Substitution energy and maximum gap near the Fermi level of tin-doped crystals

r2SCAN calculations with VASP were performed for 8 tin-doped crystals, and the resulting substitution energy and maximum gap near the Fermi level are given in the table.

```
crystal,crystal structure,defect,substitution energy (eV),max. gap near the Fermi level (eV)
Sc2Si2O7,Fd-3m,"Sn-doped, cell of 44 atoms",7.7,2.6
Na3VO4,I-42m,"Sn-doped, cell of 32 atoms",7.3,3.9
MgSe,zinc blende,"Sn-doped, cell of 54 atoms",3.2,1.6
MgZn4O5,I4/mmm,"Sn-doped, cell of 50 atoms",3.0,1.1
InS,–,"Sn-doped, sheet, cell of 36 atoms",1.7,1.7
CdP2,Pna2_1,"Sn-doped, cell of 24 atoms",1.4,1.0
InAlN2,I-42d,"Sn-doped, cell of 32 atoms",1.4,1.7
Al3GaSb3As,R3m,"Sn-doped, cell of 32 atoms",1.2,0.4
```

As a general tendency, crystals whose substitution energy is higher also have a larger maximum gap near the Fermi level. This tendency is not followed by Sn-doped MgZn4O5 and Sn-doped InAlN2. Although the substitution energy of Sn-doped MgZn4O5 is higher (3.0 eV against 1.4 eV), its maximum gap near the Fermi level of 1.1 eV is smaller than the 1.7 eV of Sn-doped InAlN2.

Averaged over the 3 crystals that contain oxygen, the substitution energy amounts to 6.0 eV. The average over the rest of the table is 1.8 eV. Among the crystals listed, Sn-doped Sc2Si2O7 exhibits the highest substitution energy, at 7.7 eV, while Sn-doped Al3GaSb3As exhibits the lowest, at 1.2 eV.